**Calculated change in volume per atom and distance to the site's neighbours of point defects in crystals that contain lanthanum**

For 11 point defects in crystals that contain lanthanum, change in volume per atom and distance to the site's neighbours were calculated with PET-OMat-S, using UPET 0.3.1.

\begin{tabular}{lrrrr}
\hline
crystal & crystal structure & defect & change in volume (\%) & mean distance to neighbours (Å) \\
\hline
LaIn3 & Cu3Au type & 8.33\% Sb & 0.469 & 3.407 \\
LaAu & Cmcm & Zr-doped, cell of 24 atoms & -2.416 & 3.018 \\
LaS & rock salt & 3.7\% Se & 0.416 & 3.012 \\
LaIr2 & cubic Laves & 6.25\% Cu & -0.491 & 2.718 \\
LaRh3B & Pm-3m & 25\% Al & 5.819 & 2.354 \\
LaFeSi & P4/nmm & Co-doped, cell of 24 atoms & -0.357 & 2.335 \\
LaFe4P12 & Im-3 & 25\% Mn & 1.503 & 2.304 \\
KLaO2 & R-3m & 14.3\% Zr & -3.341 & 2.180 \\
La4Zr3HfO14 & R-3m & H-doped, cell of 44 atoms & -0.086 & 2.140 \\
La4Ti3O12 & R-3 & Hf-doped, cell of 38 atoms & -1.554 & 2.132 \\
La2Ti2O7 & Fd-3m & Sn-doped, cell of 44 atoms & 1.205 & 2.099 \\
\hline
\end{tabular}

Change in volume per atom ranges from -3.341 % for KLaO2 with 14.3% Zr to 5.819 % for LaRh3B with 25% Al. No clear trend links the distance to the site's neighbours to the change in volume per atom in these crystals. LaRh3B with 25% Al and Co-doped LaFeSi match in distance to the site's neighbours (2.354 Å against 2.335 Å) but not in change in volume per atom (5.819 % against -0.357 %).